# Calculated birefringence and volume per atom of crystals of space group P4/mmm

The table lists birefringence and volume per atom for 10 crystals of space group P4/mmm, calculated with PBE in VASP.

<table>
<tr><th>crystal</th><th>birefringence, extraordinary less ordinary index</th><th>volume per atom (Å³)</th></tr>
<tr><td>Ca2TiSnO6</td><td>0.0454</td><td>12.61</td></tr>
<tr><td>BaMgF4</td><td>0.0261</td><td>15.00</td></tr>
<tr><td>CsCaBrCl2</td><td>0.0134</td><td>34.59</td></tr>
<tr><td>CsKBr2</td><td>0.0035</td><td>38.28</td></tr>
<tr><td>SrCaTi2O6</td><td>0.0000</td><td>11.99</td></tr>
<tr><td>BaSrHf2O6</td><td>−0.0007</td><td>14.50</td></tr>
<tr><td>Cs2BrCl</td><td>−0.0030</td><td>39.75</td></tr>
<tr><td>CaCdF4</td><td>−0.0032</td><td>13.91</td></tr>
<tr><td>Sr2SeS</td><td>−0.0034</td><td>29.59</td></tr>
<tr><td>CaZnF4</td><td>−0.0063</td><td>12.43</td></tr>
</table>

- Volume per atom and birefringence are not clearly related in these data.
- The birefringence is highest for Ca2TiSnO6, at 0.0454, and lowest for CaZnF4, at -0.0063.
- Volume per atom barely separates Ca2TiSnO6 from CaZnF4 (12.61 Å³, 12.43 Å³). Birefringence does: 0.0454 against -0.0063.